For 17 crystals that contain cobalt, degree of spin polarisation near the Fermi level, density of states near the Fermi level and net spin moment per atom as calculated with RPBE using SIESTA 5.4.2. Prior structure relaxation: PBE.

| crystal | structure | degree of spin polarisation (%) | DOS within 0.2 eV of the Fermi level (states/eV per atom) | net moment per atom (μB) |
|---|---|---|---|---|
| SrCo2CO | Fmmm | 1.6 | 0.5 | 0.027 |
| TaCoMo | P3m1 | 2.6 | 1.0 | 0.700 |
| Ti3CoRuMo | P4mm | 3.8 | 0.8 | 0.061 |
| Cr6CoRuN2 | P4/mmm | 7.0 | 1.3 | 0.162 |
| Al2CoCu | P-6m2 | 7.3 | 0.5 | 0.209 |
| Co3Mo | P6_3/mmc | 11.1 | 0.7 | 0.239 |
| Co2PdRuGe4 | Pm | 13.2 | 0.4 | 0.133 |
| Co2NiMo | Pmm2 | 21.5 | 1.2 | 0.575 |
| Al4CoRhIr2 | P4/mmm | 39.0 | 0.2 | 0.063 |
| MnFeCo2Ni4 | Pmm2 | 42.0 | 0.8 | 1.481 |
| Ga2Fe3Co3Ni2 | P4mm | 44.5 | 0.7 | 1.350 |
| TaCoRe | P3m1 | 51.7 | 1.0 | 0.720 |
| CoAg3 | P-6m2 | 59.1 | 0.7 | 0.457 |
| CoPd | P3m1 | 66.8 | 1.2 | 1.069 |
| Co3NiCu2 | Cm | 67.2 | 1.0 | 0.941 |
| FeCo2Ni2 | I4/mmm | 71.2 | 1.1 | 1.460 |
| FeCoNi | Imm2 | 71.7 | 1.1 | 1.657 |

Of all entries, FeCoNi has the highest degree of spin polarisation near the Fermi level and SrCo2CO the lowest degree of spin polarisation near the Fermi level, with 71.7 % and 1.6 %. Net spin moment per atom and degree of spin polarisation near the Fermi level tend to rise together in this table. An exception is TaCoMo: its net spin moment per atom is larger than that of Al4CoRhIr2 (0.700 μB against 0.063 μB), yet its degree of spin polarisation near the Fermi level is lower (2.6 % against 39.0 %). MnFeCo2Ni4 and Co3NiCu2 are a further exception: MnFeCo2Ni4 has the larger net spin moment per atom (1.481 μB against 0.941 μB), yet its degree of spin polarisation near the Fermi level is lower (42.0 % against 67.2 %). The 4 crystals that contain molybdenum have a mean degree of spin polarisation near the Fermi level of 9.8 %, the others 41.7 %.